For 12 point defects in crystals that contain tellurium, the table gives the density of states near the Fermi level and defect formation energy as calculated in VASP 6.6.1 at the rev-vdW-DF2 level.

| crystal | crystal structure | defect | DOS within 0.4 eV of the Fermi level (states/eV per atom) | defect formation energy (eV) |
|---|---|---|---|---|
| Mo2Te3Se | P2_1/m | Te vacancy (site 3 of 3), cell of 23 atoms | 0.403 | 2.113 |
| Sn2TeSe2S | Pm | Sn vacancy (next to 1 S, 3 Se and 2 Te), cell of 23 atoms | 0.300 | 2.057 |
| NbWTe2Se2 | P3m1 | Se vacancy (next to 3 Nb), cell of 23 atoms | 0.305 | 2.683 |
| TiWTe2Se2 | P-6m2 | W-on-Ti antisite, cell of 24 atoms | 0.497 | 1.790 |
| Pt4TeSe3S4 | Cm | S-on-Se antisite (site 3 of 3), cell of 24 atoms | 0.211 | -0.100 |
| Pt2TeSeS2 | P3m1 | Se-on-Te antisite, cell of 24 atoms | 0.248 | -0.159 |
| Hf4TeSe7 | P3m1 | Se vacancy (site 7 of 7), cell of 35 atoms | 0.329 | 3.687 |
| HfWTe2S2 | P-6m2 | Te-on-S antisite, cell of 24 atoms | 0.458 | 1.468 |
| FeTe | P4/nmm | Fe vacancy, cell of 31 atoms | 0.811 | 0.533 |
| TiMoTe2S2 | P-6m2 | Te-on-Ti antisite, cell of 24 atoms | 0.503 | 4.454 |
| NiPtTe2 | R3m | Ni-on-Pt antisite, +1.5% biaxial strain in the (0001) plane, cell of 28 atoms | 0.545 | 0.377 |
| TiMoTe2Se2 | P3m1 | Te-on-Ti antisite, cell of 24 atoms | 0.373 | 3.643 |

Knowing the density of states near the Fermi level of a crystal in this table tells little about its defect formation energy. The defect formation energy ranges from -0.159 eV for the Se-on-Te antisite in Pt2TeSeS2 to 4.454 eV for the Te-on-Ti antisite in TiMoTe2S2.

Only neutral defects are considered. Their energies assume that atoms are exchanged with the pure elements.